Tin vacancies, with defect formation energy, maximum shift of a host atom and outward shift of the neighbours

Each of the 10 tin vacancies in this table has its defect formation energy, maximum shift of a host atom and outward shift of the neighbours given, calculated with MACE-MPA-0 in MACE.

| crystal | crystal structure | defect | defect formation energy (eV) | max. shift of a host atom (Å) | mean outward shift of neighbours (Å) |
|---|---|---|---|---|---|
| Si5Ge3Sn6 | Cm | Sn vacancy (site 6 of 6), cell of 27 atoms | 0.5 | 2.5 | -0.7 |
| GeSn2Te2Se | P3m1 | Sn vacancy (next to 6 Te), cell of 23 atoms | 0.6 | 0.4 | 0.0 |
| Cd3Cu2Sn3O8 | C2 | Sn vacancy (site 1 of 2), cell of 31 atoms | 1.2 | 1.8 | 0.4 |
| Si5GeSn2 | Cmm2 | Sn vacancy, cell of 31 atoms | 1.6 | 0.6 | -0.5 |
| Si5Ge2Sn | R3m | Sn vacancy, cell of 31 atoms | 1.7 | 0.6 | -0.5 |
| Si7Sn | R3 | Sn vacancy, cell of 31 atoms | 2.9 | 1.7 | -0.5 |
| Ge2SnN4 | Imma | Sn vacancy, cell of 27 atoms | 5.5 | 0.2 | 0.1 |
| Zn2SnO4 | spinel | Sn vacancy, cell of 27 atoms | 8.3 | 0.2 | 0.2 |
| CdSnO3 | R-3 | Sn vacancy, cell of 29 atoms | 10.1 | 0.3 | 0.2 |
| SiSn3O8 | C2/m | Sn vacancy (site 2 of 2), cell of 35 atoms | 10.3 | 0.2 | 0.1 |

The defect formation energy ranges from 0.5 eV for the Sn vacancy in Si5Ge3Sn6 up to 10.3 eV for the Sn vacancy in SiSn3O8. Crystals with a higher defect formation energy mostly have a smaller maximum shift of a host atom. The Sn vacancy in GeSn2Te2Se and the Sn vacancy in Si7Sn are one counterexample. The defect formation energy of the Sn vacancy in Si7Sn (2.9 eV) is higher than that of the Sn vacancy in GeSn2Te2Se (0.6 eV), but the maximum shift of a host atom of the Sn vacancy in Si7Sn (1.7 Å) is larger than that of the Sn vacancy in GeSn2Te2Se (0.4 Å). Defect energies refer to neutral defects, with atoms exchanged against the pure elements.